For 9 crystals that contain chromium, the table gives the Poisson's ratio, transverse speed of sound, Young's modulus and mean nearest-neighbour distance as calculated with SevenNet-l3i5 in SevenNet.

| crystal | structure | Poisson's ratio | transverse speed of sound (km/s) | Young's modulus (GPa) | mean nearest-neighbour distance (Å) |
|---|---|---|---|---|---|
| Na2CrO2 | Immm | 0.284 | 2.98 | 70.48 | 2.1552 |
| ZrCrSb2 | P-3m1 | 0.300 | 2.02 | 74.76 | 2.7845 |
| TiCr2Ge6 | C222 | 0.310 | 2.66 | 135.90 | 2.5793 |
| CrMo3C2N2 | P-6m2 | 0.374 | 3.46 | 269.83 | 2.1460 |
| Hf2CrN3 | P-3m1 | 0.342 | 3.05 | 292.43 | 2.1745 |
| Nb7CrN8 | P-3m1 | 0.289 | 4.07 | 332.09 | 2.2241 |
| LaCr2B6 | Immm | 0.249 | 4.76 | 334.88 | 1.9772 |
| CrWMoN3 | R32 | 0.315 | 3.52 | 347.86 | 2.1368 |
| Cr8BC3 | P422 | 0.300 | 4.41 | 355.47 | 2.1168 |

In most cases, a crystal whose Young's modulus is higher also has a higher transverse speed of sound. Compare ZrCrSb2 with Na2CrO2: the Young's modulus is 74.76 GPa and 70.48 GPa, so ZrCrSb2 has the higher Young's modulus. The transverse speed of sound of ZrCrSb2 (2.02 km/s) is nevertheless lower than that of Na2CrO2 (2.98 km/s). Averaged over the 4 crystals that contain nitrogen, the Young's modulus is 310.55 GPa. Averaged over the others, it is 194.30 GPa.